Table of point defects in crystals that contain silicon with change in volume per atom, distance to the site's neighbours and density of states near the Fermi level

The table lists change in volume per atom, distance to the site's neighbours and density of states near the Fermi level for 9 point defects in crystals that contain silicon. We compute all values with PBEsol in the unnamed code.

\begin{tabular}{lrrrrr}
\hline
crystal & crystal structure & defect & change in volume (\%) & mean distance to neighbours (Å) & DOS within 0.4 eV of the Fermi level (states/eV per atom) \\
\hline
WMoSi4 & Imma & 25\% Mn & -1.65 & 2.555 & 0.180 \\
Pt4Si3Ge & Pm & Cu-doped, cell of 32 atoms & -0.65 & 2.635 & 0.266 \\
CoNi3Si4 & Pm & Fe-doped, +2\% biaxial strain in the (100) plane, cell of 32 atoms & -0.04 & 2.459 & 0.321 \\
SiGe2C & P3m1 & Al-doped, cell of 32 atoms & 0.07 & 2.135 & 0.146 \\
Pd2Si & P-62m & 11.1\% Ge & 0.68 & 2.614 & 0.203 \\
YSi2 & I4\_1/amd & La-doped, cell of 30 atoms & 1.21 & 3.106 & 0.446 \\
HfNiSi2 & Pmn2\_1 & 12.5\% Pd & 1.29 & 2.513 & 0.311 \\
Ti3WSi2Ge2 & Pm & Sb-doped, cell of 32 atoms & 1.92 & 2.871 & 0.592 \\
TiFe4Si3 & P4/mmm & Sn-doped, cell of 32 atoms & 2.69 & 2.468 & 0.431 \\
\hline
\end{tabular}

The table shows the change in volume per atom mostly following the density of states near the Fermi level: higher density of states near the Fermi level, larger change in volume per atom. Not every pair follows the pattern. For Cu-doped Pt4Si3Ge and Al-doped SiGe2C, the densities of states near the Fermi level are 0.266 states/eV per atom and 0.146 states/eV per atom, so Cu-doped Pt4Si3Ge has the higher density of states near the Fermi level, yet the changes in volume per atom are -0.65 % and 0.07 %, and the change in volume per atom of Cu-doped Pt4Si3Ge is the smaller one. The comparison of Fe-doped CoNi3Si4 with Pd2Si with 11.1% Ge yields a further exception. Here Fe-doped CoNi3Si4 shows the higher density of states near the Fermi level, 0.321 states/eV per atom against 0.203 states/eV per atom for Pd2Si with 11.1% Ge, and still its change in volume per atom is smaller, namely -0.04 % rather than 0.68 %. The density of states near the Fermi level is highest for Sb-doped Ti3WSi2Ge2 (0.592 states/eV per atom) and lowest for Al-doped SiGe2C (0.146 states/eV per atom).